Calculated mean nearest-neighbour distance and minimum direct gap of films with (001) faces

Listed below are the calculated mean nearest-neighbour distance and minimum direct gap of 10 films with (001) faces. All values come from PBEsol calculations carried out in Quantum ESPRESSO.

\begin{tabular}{lrrrr}
\hline
crystal & crystal structure & film & mean nearest-neighbour distance (Å) & minimum direct gap (eV) \\
\hline
KCl(001) & rock salt & 9.3 Å & 3.1000 & 5.01 \\
Li2TiF6(001) & P4\_2/mnm & 8.9 Å & 1.8786 & 4.83 \\
YNbO4(001) & P2/c & 5.3 Å & 1.9196 & 4.11 \\
SrZrO3(001) & Pnma & 8.6 Å & 2.1113 & 3.57 \\
CaMgO4(001) & P2\_1/c & 5.2 Å & 1.7220 & 3.24 \\
SrMgO2(001) & Pnma & 10.8 Å & 2.0893 & 2.93 \\
ZnWO4(001) & – & 7 Å, O at the surface & 1.8510 & 2.23 \\
CdS2(001) & Pa-3 & 6.3 Å & 2.2625 & 1.56 \\
CdSnO3(001) & C2/m & 21.1 Å & 2.0603 & 0.90 \\
Sr2Cd3O5(001) & – & 12 Å, Sr at the surface & 2.3466 & 0.87 \\
\hline
\end{tabular}

Of all crystals listed, KCl(001) has the largest minimum direct gap (5.01 eV), while Sr2Cd3O5(001) has the smallest (0.87 eV). No clear connection between the mean nearest-neighbour distance and the minimum direct gap can be seen among these crystals. For SrMgO2(001) and CdSnO3(001), the mean nearest-neighbour distance is nearly equal (2.0893 Å and 2.0603 Å), while the minimum direct gap differs markedly (2.93 eV and 0.90 eV). Among the crystals listed, 3 contain cadmium. Their mean minimum direct gap is 1.11 eV, compared with 3.70 eV for the rest.